### Results for crystals that contain titanium: Fermi velocity and density of states near the Fermi level

For 18 crystals that contain titanium, Fermi velocity and density of states near the Fermi level were calculated with PBEsol in SIESTA. The table sums up what came out. The crystal structures had been relaxed beforehand with PBE. Unlike the other columns, mean atomic mass follows from the chemical formula alone.

```
crystal           mean atomic mass (u)  mean Fermi velocity (×10⁵ m/s)  DOS within 0.2 eV of the Fermi level (states/eV per atom)
TiN (rock salt)                   30.9                           7.141                                                        0.4
HfTiCN (P4/mmm)                   63.1                           6.832                                                        0.3
HfTiCN (R3m)                      63.1                           6.546                                                        0.3
TiGa3 (I4/mmm)                    64.3                           5.455                                                        0.4
TiMoCN (R3m)                      42.5                           5.158                                                        0.4
TiTaSiGe (Cm)                     82.4                           4.333                                                        0.5
TiNbMo2 (Imm2)                    83.2                           4.158                                                        0.9
TiAlCu2 (P4mm)                    50.5                           3.597                                                        0.6
TiIn (P4/mmm)                     81.3                           3.539                                                        0.9
TiSi2 (fluorite)                  34.7                           3.515                                                        1.1
Ti2AlCu (Pmmm)                    46.6                           3.035                                                        1.0
TiAl (WC type)                    37.4                           2.913                                                        1.3
TiNbN2 (P3m1)                     42.2                           2.883                                                        0.7
TiAlCoCu (P4mm)                   49.3                           2.872                                                        0.7
TiS (NiAs type)                   40.0                           2.723                                                        0.6
TiNbN2 (P-6m2)                    42.2                           2.427                                                        0.6
TiAlWMo (F-43m)                   88.7                           2.413                                                        1.1
ZrTiCu2 (P4/mmm)                  66.5                           1.999                                                        1.5
```

TiN comes out on top for Fermi velocity with 7.141 ×10⁵ m/s, while ZrTiCu2 sits at the bottom with 1.999 ×10⁵ m/s. Sorting by Fermi velocity mostly sorts by density of states near the Fermi level in reverse: crystals with a higher Fermi velocity generally show a lower density of states near the Fermi level. Compare TiSi2 with TiNbN2 (P-6m2): TiSi2 has the higher Fermi velocity, 3.515 ×10⁵ m/s against 2.427 ×10⁵ m/s, and still its density of states near the Fermi level is higher, 1.1 states/eV per atom against 0.6 states/eV per atom. If we split the table, the 3 crystals that contain carbon come to 6.179 ×10⁵ m/s on average for Fermi velocity, and the remaining ones to 3.534 ×10⁵ m/s.